Listed below are 7 crystals of space group Pmc2_1 that contain carbon, each with its mean nearest-neighbour distance, lattice parameter b and lattice parameter c as calculated with PBEsol in the unnamed plane-wave code.

| crystal | mean nearest-neighbour distance (Å) | b (Å) | c (Å) |
|---|---|---|---|
| ZrHfSiC | 2.3369 | 5.001 | 6.677 |
| Nb2SiC | 2.2272 | 5.537 | 6.346 |
| WMoC2 | 2.1828 | 5.791 | 5.013 |
| Ti2SiC | 2.1860 | 4.684 | 6.261 |
| Zr2SiC | 2.3470 | 5.028 | 6.720 |
| Nb3BC | 2.1660 | 6.061 | 6.067 |
| Ta2SiC | 2.2263 | 5.579 | 6.303 |

- Between WMoC2 and Zr2SiC lies the full spread in lattice parameter c, from 5.013 Å to 6.720 Å.
- Broadly, the mean nearest-neighbour distance and the lattice parameter c move in the same direction: the larger the one, the larger the other, with some exceptions.
- One exception is WMoC2: its mean nearest-neighbour distance is larger than that of Nb3BC (2.1828 Å against 2.1660 Å), yet its lattice parameter c, 5.013 Å, is smaller than that of Nb3BC, 6.067 Å.
- Although WMoC2 and Ti2SiC are almost alike in mean nearest-neighbour distance, at 2.1828 Å and 2.1860 Å, their lattice parameters c of 5.013 Å and 6.261 Å are clearly apart.